## Table of Debye temperature, shear modulus and Poisson's ratio for crystals of space group Cmcm

The table lists the Debye temperature, shear modulus and Poisson's ratio of 14 crystals of space group Cmcm. All values were calculated with PBEsol in the unnamed plane-wave code.

```
crystal,elastic Debye temperature (K),shear modulus (GPa),Poisson's ratio
K2CrO4,285,13,0.310
SrBiClO2,202,16,0.336
SrBiBrO2,220,22,0.281
SrBiIO2,217,23,0.266
BaSr2O3,339,40,0.293
ThAl2Pt,255,43,0.337
BaZnO2,365,48,0.296
MoO3,483,52,0.297
ScZnNi,399,55,0.299
ThAl4Co,414,67,0.244
Zr2HfAlN,447,95,0.237
Al2Ru,542,96,0.269
HfSi2,463,102,0.205
ZrSi2,587,103,0.197
```

In this table, the Poisson's ratio tends to be lower where the shear modulus is higher. ScZnNi has a higher shear modulus than SrBiIO2, at 55 GPa against 23 GPa. Yet its Poisson's ratio is higher, at 0.299 against 0.266. The Poisson's ratio ranges from 0.197 for ZrSi2 to 0.337 for ThAl2Pt.